This table contains calculated density of states near the Fermi level and distance to the site's neighbours for 13 point defects in crystals that contain molybdenum. Method: r2SCAN+rVV10. Program: unnamed code.

| crystal | crystal structure | defect | DOS within 0.4 eV of the Fermi level (states/eV per atom) | mean distance to neighbours (Å) |
|---|---|---|---|---|
| PtMo3 | Pm-3n | Ni-doped, cell of 32 atoms | 0.96 | 2.7158 |
| TaMoS4 | P-6m2 | 8.33% Sb | 0.22 | 2.5570 |
| TaMo3Se8 | – | Bi-doped, sheet, cell of 36 atoms | 0.33 | 2.7930 |
| TiNb2Mo3 | P4/mmm | Hf-doped, cell of 24 atoms | 1.07 | 2.8049 |
| WMoN2 | P3m1 | B-doped, cell of 32 atoms | 0.32 | 2.1696 |
| RhMo | R-3m | Pt-doped, −1% biaxial strain in the (0001) plane, cell of 32 atoms | 0.90 | 2.7367 |
| ReMo3Te8 | Pmm2 | 3.12% Sb | 0.26 | 2.7583 |
| Al5Mo | P6_322 | 12.5% Mn | 0.21 | 2.7324 |
| NbAl10Mo | R-3 | Ta-doped, cell of 48 atoms | 0.22 | 2.8085 |
| TaWMo2N4 | P-6m2 | Mn-doped, cell of 32 atoms | 0.30 | 2.2434 |
| Al8NiCuMo2 | P4/mmm | Sn-doped, cell of 24 atoms | 0.18 | 2.8820 |
| NbMoN2 | P-6m2 | Ti-doped, cell of 36 atoms | 0.41 | 2.1593 |
| Al2WMo5 | P-4m2 | Mn-doped, cell of 32 atoms | 0.45 | 2.8406 |

Across the table, the distance to the site's neighbours ranges from 2.1593 Å for Ti-doped NbMoN2 to 2.8820 Å for Sn-doped Al8NiCuMo2. Sorting the entries by density of states near the Fermi level does not bring the distance to the site's neighbours into any clear order. Mean distance to the site's neighbours: 2.1908 Å for the 3 crystals that contain nitrogen, 2.7629 Å for the rest.